## Results for crystals that contain chromium: maximum atomic spin moments

We calculated the maximum atomic spin moments of 8 crystals that contain chromium with r2SCAN, using Quantum ESPRESSO. The values are collected below. The geometries used here were relaxed with PBE in a separate step. Unlike the other columns, the mean atomic mass needs no calculation and follows from the formula.

```
crystal             mean atomic mass (u)  max. spin moment of an atom (μB)
TiCr4CN4 (P3m1)                    32.39                             0.979
CrFeCN (P3m1)                      33.46                             2.052
CrH2 (fluorite)                    18.00                             2.284
CrFeC2 (P-6m2)                     32.97                             2.288
CrFeN2 (P3m1)                      33.96                             2.810
Cs2CrAgCl6 (P-3m1)                 63.84                             2.831
Ti6NbCrC4 (P-6m2)                  40.01                             3.289
Ti6CrSiC4 (P-6m2)                  34.61                             3.309
```

- At the two ends of the maximum atomic spin moment range are Ti6CrSiC4, with 3.309 μB, and TiCr4CN4, with 0.979 μB.
- Sorting by mean atomic mass roughly sorts by maximum atomic spin moment too: a higher mean atomic mass mostly goes with a larger maximum atomic spin moment.
- An exception appears with Cs2CrAgCl6, whose mean atomic mass of 63.84 u exceeds that of Ti6CrSiC4 (34.61 u). Its maximum atomic spin moment, 2.831 μB, is nevertheless smaller than that of Ti6CrSiC4, 3.309 μB.
- Similar mean atomic masses do not imply similar maximum atomic spin moments: TiCr4CN4 and CrFeC2 have mean atomic masses of 32.39 u and 32.97 u but maximum atomic spin moments of 0.979 μB and 2.288 μB.
- The 3 crystals that contain nitrogen have a mean maximum atomic spin moment of 1.947 μB, the others one of 2.800 μB.